Below, 8 crystals that contain gold are compared by their density and density of states near the Fermi level. Every entry is a calculated result, obtained with r2SCAN in VASP 6.6.1.

```
crystal      structure  density (g/cm³)  DOS within 0.2 eV of the Fermi level (states/eV per atom)
Au4NCl           I-4m2           12.474                                                      0.185
MgAl2AgAu2       P-3m1            9.587                                                      0.244
CuAu            P4/mmm           14.860                                                      0.291
Sc2Au2Sn        P4/mbm            9.804                                                      0.369
CuAu3Sn2          Immm           12.782                                                      0.313
Ti3Au       Cu3Au type            8.468                                                      1.471
Au4W              I4/m           18.939                                                      0.909
InCuAu2          P-6m2           13.526                                                      0.262
```

The density ranges from 8.468 g/cm³ for Ti3Au to 18.939 g/cm³ for Au4W. No clear trend connects the density of states near the Fermi level with the density here.